## Mean nearest-neighbour distance, density and formation energy across a set of crystals that contain gallium

For 12 crystals that contain gallium, we calculated the mean nearest-neighbour distance, density and formation energy with MACE-MPA-0+D3(BJ) in MACE, and the results are listed in the table. Unlike the other columns, the mean atomic mass needs no calculation, since the formula alone fixes it.

| crystal | structure | mean nearest-neighbour distance (Å) | density (g/cm³) | formation energy (eV/atom) | mean atomic mass (u) |
|---|---|---|---|---|---|
| Sc3AlGaN5 | I4mm | 2.13 | 4.787 | −1.4701 | 30 |
| Ga2CdO4 | spinel | 2.04 | 6.435 | −1.8597 | 45 |
| Ga2PN | Pmn2_1 | 2.06 | 4.998 | −0.2738 | 46 |
| GdGa3O6 | R3 | 1.98 | 7.052 | −2.4252 | 46 |
| GaIn3O6 | R3 | 2.06 | 6.993 | −1.8534 | 51 |
| Ga8As5P3 | P2 | 2.40 | 4.876 | −0.3549 | 64 |
| Ga2TeS2 | I4_1md | 2.36 | 4.283 | −0.6241 | 66 |
| Al6Ga2Te3Se5 | Pm | 2.49 | 4.213 | −0.5051 | 67 |
| Al2GaIn5Sb2P6 | Pm | 2.50 | 4.600 | −0.1773 | 70 |
| Ga4TeSe3 | Cm | 2.47 | 5.193 | −0.5220 | 80 |
| AlGa5Sb6 | C222 | 2.65 | 5.328 | −0.1091 | 92 |
| GaInSbAs | Cm | 2.59 | 5.506 | −0.1261 | 95 |

- As a rule, the crystals with a larger mean nearest-neighbour distance also have a higher mean atomic mass, though the rule is not strict.
- The tendency does not hold everywhere. Take Sc3AlGaN5 and GdGa3O6: Sc3AlGaN5 has the larger mean nearest-neighbour distance, 2.13 Å against 1.98 Å, but its mean atomic mass of 30 u is lower than the 46 u of GdGa3O6.
- Of all the crystals listed, AlGa5Sb6 has the largest mean nearest-neighbour distance (2.65 Å) and GdGa3O6 the smallest (1.98 Å).